Films that contain silicon: mean nearest-neighbour distance, density of states near the Fermi level and surface energy

Below are mean nearest-neighbour distance, density of states near the Fermi level and surface energy of 18 films that contain silicon. All values were calculated in VASP with PBEsol.

```
crystal,crystal structure,film,mean nearest-neighbour distance (Å),DOS within 0.2 eV of the Fermi level (states/eV per atom),surface energy (J/m²)
TiSi(010),Pnma,5.4 Å,2.4324,0.614,2.17
BeOs2Si(110),Heusler,4.1 Å,2.4431,1.161,2.91
TiWSi4(010),Amm2,5.0 Å,2.5316,0.559,2.13
NbSiAs(100),P4/nmm,6.9 Å,2.5576,0.587,2.12
Si3GeC2(100),I-4m2,8.1 Å,1.9505,0.190,1.35
ZrFe2Si2(100),I4/mmm,7.6 Å,2.3438,0.871,2.88
TiPdSi2(100),Pmn2_1,7.8 Å,2.4935,0.488,1.37
CoNi2Si6(100),I4/mmm,7.6 Å,2.3028,0.256,1.62
CoNiSi(100),Pnma,7.4 Å,2.2718,0.949,2.57
VCo2MoSi2(100),Pmn2_1,3.5 Å,2.3242,1.213,2.95
HfPtSi2(010),Pmn2_1,5.7 Å,2.4753,0.500,1.75
HfTiSiC(100),Pmn2_1,6.1 Å,2.0116,0.853,2.45
ZrSi2(001),Cmcm,7.3 Å,2.5122,0.393,1.75
NiPtSiGe(100),Pmn2_1,3.6 Å,2.3625,0.601,1.40
PdPtSi2(010),P2_1/m,5.3 Å,2.3817,0.390,1.66
TaSi2(0001),P6_222,10.9 Å,2.5755,0.708,2.63
MoSiO4(100),Cmmm,12.7 Å,1.8157,0.179,1.22
Pt2Si(101),I4/mmm,13.1 Å,2.4021,0.268,1.52
```

On the whole, the density of states near the Fermi level is higher where the surface energy is higher. Compared with NiPtSiGe(100), ZrSi2(001) has the higher surface energy (1.75 J/m² against 1.40 J/m²), yet its density of states near the Fermi level of 0.393 states/eV per atom is lower than the 0.601 states/eV per atom of NiPtSiGe(100).